For 17 point defects in crystals that contain cadmium we calculated the change in volume per atom and distance to the site's neighbours with SevenNet-0, using SevenNet 0.13.0, and the results are collected in the table below.

\begin{tabular}{lrrrr}
\hline
crystal & crystal structure & defect & change in volume (\%) & mean distance to neighbours (Å) \\
\hline
MgZn5Cd2O8 & P3m1 & Fe-doped, cell of 48 atoms & -0.01 & 1.9377 \\
Cd3Ni3S4 & Pm & 25\% P & -0.98 & 2.1142 \\
Al2CdS4 & I-4 & 10\% Si & 0.04 & 2.1602 \\
Zn2CdS3 & P3m1 & 16.7\% As & 1.93 & 2.5062 \\
Cd2TeSe & R3m & 14.3\% P & -1.90 & 2.5098 \\
ZnCd4Se5 & I-4m2 & 10\% P & -0.39 & 2.5134 \\
MgCdSeS & P3m1 & In-doped, cell of 36 atoms & -0.11 & 2.5668 \\
Cd4TeS3 & P-43m & As-doped, cell of 32 atoms & 1.05 & 2.6175 \\
HgCdTe2 & R3m & Al-doped, cell of 28 atoms & -1.11 & 2.6847 \\
CaCd2P2 & P-3m1 & Al-doped, cell of 30 atoms & -1.08 & 2.7702 \\
ZnCd3Se2S2 & P3m1 & Bi-doped, cell of 32 atoms & 1.81 & 2.7886 \\
Cd5Se2S3 & R3m & 25\% Sb & 1.73 & 2.8111 \\
Cd3TeSe2 & P3m1 & Bi-doped, cell of 24 atoms & 0.58 & 2.8189 \\
CdTe & zinc blende & In-doped, cell of 32 atoms & 0.30 & 2.9050 \\
Cd2Sn2Sb3P & C2 & 12.5\% Bi & 1.64 & 2.9684 \\
CdS & P6\_3mc & I-doped, cell of 48 atoms & 1.68 & 2.9728 \\
SrCd2As2 & P-3m1 & La-doped, cell of 30 atoms & -1.07 & 3.1219 \\
\hline
\end{tabular}

Within this table, the distance to the site's neighbours and the change in volume per atom show no clear relation to each other. The largest change in volume per atom in the table belongs to Zn2CdS3 with 16.7% As, at 1.93 %, while Cd2TeSe with 14.3% P has the smallest, at −1.90 %.